**Crystals with the cubic perovskite structure, with density and mean nearest-neighbour distance**

Calculated density and mean nearest-neighbour distance are tabulated for 12 crystals with the cubic perovskite structure. Calculations were done with SevenNet-0 in SevenNet 0.13.0. No calculation was needed for the mean atomic mass, which follows directly from the formula.

| crystal | density (g/cm³) | mean nearest-neighbour distance (Å) | mean atomic mass (u) |
|---|---|---|---|
| CsTlCl3 | 4.23 | 3.024 | 89 |
| HgReO3 | 11.62 | 2.144 | 87 |
| RbHgF3 | 5.73 | 2.508 | 69 |
| SrTaO3 | 7.81 | 2.203 | 63 |
| PbTiO3 | 8.03 | 2.150 | 61 |
| KTaO3 | 6.80 | 2.182 | 54 |
| SmCuO3 | 7.85 | 2.064 | 52 |
| RbCdF3 | 4.62 | 2.441 | 51 |
| NaTaO3 | 6.62 | 2.156 | 50 |
| LaTiO3 | 6.29 | 2.143 | 47 |
| RbZnF3 | 4.69 | 2.268 | 42 |
| RbMgF3 | 3.93 | 2.236 | 33 |

Of all entries, CsTlCl3 has the largest mean nearest-neighbour distance (3.024 Å) and SmCuO3 the smallest (2.064 Å). A higher density mostly goes with a smaller mean nearest-neighbour distance here. The trend is not followed by RbHgF3 and RbMgF3. The density of RbHgF3 is higher (5.73 g/cm³, against 3.93 g/cm³ for RbMgF3), while the mean nearest-neighbour distance of RbHgF3, at 2.508 Å, is larger than the 2.236 Å of RbMgF3. A steady rise in mean nearest-neighbour distance is seen as one element moves down its group: RbZnF3 2.268 Å, RbCdF3 2.441 Å, RbHgF3 2.508 Å.